## Data on maximum gap near the Fermi level and maximum atomic spin moment for point defects in crystals that contain magnesium

We report the calculated maximum gap near the Fermi level and maximum atomic spin moment of 10 point defects in crystals that contain magnesium. All values come from HSE06 runs in the unnamed code. The structures used here were obtained from an earlier relaxation with r2SCAN.

\begin{tabular}{lrrrr}
\hline
crystal & crystal structure & defect & max. gap near the Fermi level (eV) & max. spin moment of an atom (μB) \\
\hline
MgMnTeO6 & P312 & Te interstitial, cell of 28 atoms & 0.6 & 2.554 \\
Mg3Nb6O11 & P-3m1 & Mo-doped, cell of 40 atoms & 1.0 & 0.683 \\
Ba3MgTaNbO9 & P3m1 & Nb interstitial, cell of 31 atoms & 2.1 & 1.353 \\
MgTa2O6 & P4\_2/mnm & Ru-doped, cell of 36 atoms & 2.5 & 1.861 \\
MgZn5O6 & Cm & Cu-doped, cell of 36 atoms & 2.7 & 0.769 \\
MgSb2O6 & P4\_2/mnm & N-doped, cell of 36 atoms & 3.2 & 0.705 \\
Mg2ZnO3 & P-3m1 & Cu-doped, cell of 36 atoms & 3.3 & 0.759 \\
MgAl2O4 & spinel & Ge-doped, cell of 56 atoms & 4.2 & 0.297 \\
MgSnO3 & R-3 & 25\% Al & 4.3 & 0.209 \\
MgO2 & Pa-3 & Sc-doped, cell of 48 atoms & 4.7 & 0.146 \\
\hline
\end{tabular}

Among these crystals, the maximum atomic spin moment of the Te interstitial in MgMnTeO6 is largest, at 2.554 μB. That of Sc-doped MgO2 is smallest, at 0.146 μB. Crystals with a larger maximum gap near the Fermi level tend to have a smaller maximum atomic spin moment. Compared with Mo-doped Mg3Nb6O11, Cu-doped MgZn5O6 has a larger maximum gap near the Fermi level, 2.7 eV against 1.0 eV, and nevertheless a larger maximum atomic spin moment, 0.769 μB against 0.683 μB.